Computed Poisson's ratio, maximum zone-centre phonon frequency without LO shift and longitudinal speed of sound across crystals of space group R-3m

For 15 crystals of space group R-3m, the Poisson's ratio, maximum zone-centre phonon frequency without LO shift and longitudinal speed of sound were calculated with MACE-MPA-0 using MACE 0.3.16. The results are given below.

```
crystal     Poisson's ratio  max. phonon at Γ, no LO shift (cm⁻¹)  longitudinal speed of sound (km/s)
MgCr4Te8               0.30                                 216.0                                 3.0
Sn2Se3S                0.26                                 260.1                                 3.4
TaCu                   0.39                                 169.9                                 3.7
AuAsO2                 0.36                                 479.7                                 3.9
NiAg                   0.33                                 211.4                                 4.4
AlRe3                  0.40                                 242.0                                 5.0
MgCd4O5                0.33                                 461.0                                 5.2
TaNbSi2                0.18                                 352.8                                 5.4
Mn2GaCo4Sn             0.29                                 237.6                                 5.6
CoIrSi4                0.40                                 355.9                                 5.7
Co2NiRh                0.28                                 246.7                                 6.0
Nb2BO                  0.34                                 506.8                                 6.8
Zr5C2O3                0.33                                 552.8                                 7.0
Ti4VN5                 0.25                                 548.8                                 8.8
LiAlO2                 0.23                                 694.6                                 9.5
```

Where the longitudinal speed of sound is higher, the maximum zone-centre phonon frequency without LO shift is usually higher as well. The tendency does not hold for Mn2GaCo4Sn and AuAsO2. Although Mn2GaCo4Sn has the higher longitudinal speed of sound, 5.6 km/s compared with 3.9 km/s, its maximum zone-centre phonon frequency without LO shift of 237.6 cm⁻¹ is lower than the 479.7 cm⁻¹ of AuAsO2.

The mean maximum zone-centre phonon frequency without LO shift is 539.0 cm⁻¹ among the 5 crystals that contain oxygen and 284.1 cm⁻¹ among the others. The highest maximum zone-centre phonon frequency without LO shift in the table belongs to LiAlO2, at 694.6 cm⁻¹. The lowest maximum zone-centre phonon frequency without LO shift belongs to TaCu, at 169.9 cm⁻¹.